The table lists distance to the site's neighbours and change in volume per atom for 17 point defects in crystals that contain aluminium. All values were calculated with MACE-MPA-0 in MACE.

```
crystal      crystal structure                                           defect  mean distance to neighbours (Å)  change in volume (%)
Sc2AlGaO6                   Cm                                         12.5% Mg                            1.960                 1.084
AlN                   wurtzite                       Ga-doped, cell of 72 atoms                            1.962                 0.279
Al5GaAs2P4                  Cm                                          8.33% C                            2.030                -2.364
InAlN2                      Cm                        C-doped, cell of 36 atoms                            2.083                 0.353
YAlN2                     P3m1                                          16.7% C                            2.176                 3.551
ScAl2InN4                  I-4  12.5% Cd, −1% biaxial strain in the (001) plane                            2.216                 2.654
Al2Ga2SnO8                C2/m                                          6.25% P                            2.336                 7.673
Al7As5P2                   R3m                                         14.3% Ge                            2.510                 1.405
AlNi                 CsCl type                       Pt-doped, cell of 32 atoms                            2.608                 0.871
Al2Pt             antifluorite                                           25% Zn                            2.608                 0.405
AlInAs2                    R3m                                         12.5% Sn                            2.697                 2.937
AlMo3                    Pm-3n                                         12.5% Mn                            2.739                -0.436
Al5Mo                   P6_322                                           25% Mn                            2.755                -0.708
TaNb2Al12Mo               Pmmm                                         8.33% Ge                            2.807                -0.225
ThAlRh                   P-62m                                         11.1% Zn                            2.843                -0.205
TiAl4Cu                 P4/nmm                       Zr-doped, cell of 24 atoms                            2.886                 1.356
TiNbAlC                  P-3m1                                           25% Zn                            3.000                 0.269
```

Across these crystals, knowing the distance to the site's neighbours says little about the change in volume per atom. At the top of the range in distance to the site's neighbours stands TiNbAlC with 25% Zn with 3.000 Å. At the bottom stands Sc2AlGaO6 with 12.5% Mg with 1.960 Å. Split by whether they contain nitrogen, the crystals differ in mean distance to the site's neighbours: 2.109 Å for those 4, 2.598 Å for the others.